The table lists the elastic constant C44, elastic constant C33, Young's modulus and formation energy of 13 crystals of space group P-3m1, calculated with PET-MAD-S 1.6+D3(BJ) in UPET.

```json
[
  {"crystal": "YSc2N3", "C44 (GPa)": 154.15, "C33 (GPa)": 391, "Young's modulus (GPa)": 350, "formation energy (eV/atom)": -2.18},
  {"crystal": "MoSeS", "C44 (GPa)": 9.19, "C33 (GPa)": 44, "Young's modulus (GPa)": 74, "formation energy (eV/atom)": -0.90},
  {"crystal": "Sc2AlN3", "C44 (GPa)": 164.71, "C33 (GPa)": 496, "Young's modulus (GPa)": 408, "formation energy (eV/atom)": -2.01},
  {"crystal": "Sc2GaN3", "C44 (GPa)": 111.64, "C33 (GPa)": 440, "Young's modulus (GPa)": 328, "formation energy (eV/atom)": -1.62},
  {"crystal": "HfSnSe2S2", "C44 (GPa)": 12.35, "C33 (GPa)": 52, "Young's modulus (GPa)": 63, "formation energy (eV/atom)": -1.07},
  {"crystal": "TiSn2Se2S4", "C44 (GPa)": 10.28, "C33 (GPa)": 38, "Young's modulus (GPa)": 57, "formation energy (eV/atom)": -0.83},
  {"crystal": "YGa2N3", "C44 (GPa)": 97.79, "C33 (GPa)": 440, "Young's modulus (GPa)": 263, "formation energy (eV/atom)": -0.77},
  {"crystal": "LiSbS2", "C44 (GPa)": 23.63, "C33 (GPa)": 88, "Young's modulus (GPa)": 71, "formation energy (eV/atom)": -0.80},
  {"crystal": "Rb4TiPtCl12", "C44 (GPa)": 3.35, "C33 (GPa)": 29, "Young's modulus (GPa)": 21, "formation energy (eV/atom)": -1.84},
  {"crystal": "WSeS", "C44 (GPa)": 8.08, "C33 (GPa)": 50, "Young's modulus (GPa)": 82, "formation energy (eV/atom)": -0.81},
  {"crystal": "Mg3ZnI8", "C44 (GPa)": 6.26, "C33 (GPa)": 24, "Young's modulus (GPa)": 28, "formation energy (eV/atom)": -1.32},
  {"crystal": "ZrSn3Se8", "C44 (GPa)": 10.24, "C33 (GPa)": 37, "Young's modulus (GPa)": 49, "formation energy (eV/atom)": -0.69},
  {"crystal": "Sr2CaF6", "C44 (GPa)": 38.16, "C33 (GPa)": 122, "Young's modulus (GPa)": 92, "formation energy (eV/atom)": -4.30}
]
```

No crystal in the table exceeds Sc2AlN3 in elastic constant C33, at 496 GPa, and none falls below Mg3ZnI8, at 24 GPa. Ordered by elastic constant C33, the crystals fall roughly into the same order of Young's modulus. HfSnSe2S2 is an exception: its elastic constant C33 is higher than that of MoSeS (52 GPa against 44 GPa), yet its Young's modulus is lower (63 GPa against 74 GPa). Another counterexample concerns LiSbS2 and WSeS. Although LiSbS2 has the higher elastic constant C33 of the two (88 GPa versus 50 GPa), its Young's modulus is lower (71 GPa versus 82 GPa). The 4 crystals that contain nitrogen have a mean elastic constant C33 of 442 GPa, the others one of 54 GPa.